For 7 crystals of space group P-4m2, the effective electron mass and band gap were determined by calculation. The method was rSCAN and the code was VASP 6.6.1. The crystal structures had previously been relaxed with PBE. Unlike the other columns, the mean atomic mass is determined by the formula and not by calculation.

\begin{tabular}{lrrr}
\hline
crystal & mean atomic mass (u) & electron mass (mₑ) & band gap (eV) \\
\hline
ZrTi3O8 & 30 & 0.741 & 2.41 \\
ZrTiS4 & 45 & 0.194 & 0.49 \\
YTaN2F2 & 56 & 0.758 & 2.22 \\
ZrHf3O8 & 63 & 0.766 & 4.65 \\
LuTaN2F2 & 70 & 0.819 & 2.51 \\
Cs2Pb2Br3Cl3 & 103 & 0.267 & 2.33 \\
ZnPbTe2 & 132 & 0.242 & 0.56 \\
\hline
\end{tabular}

In broad terms, the band gap tends to be larger where the effective electron mass is larger. Comparing YTaN2F2 with ZrTi3O8 illustrates a departure from the trend. With an effective electron mass of 0.758 mₑ against 0.741 mₑ, YTaN2F2 might be expected to follow the pattern, yet its band gap of 2.22 eV is smaller than the 2.41 eV found for ZrTi3O8. Comparing YTaN2F2 with ZrHf3O8, the effective electron mass is almost unchanged (0.758 mₑ and 0.766 mₑ), yet the band gap separates them clearly, with 2.22 eV and 4.65 eV. ZrHf3O8 shows the largest band gap of the set (4.65 eV). At the other end lies ZrTiS4, with 0.49 eV. Calculations of this sort leave open whether every crystal here can be made, and some remain purely theoretical.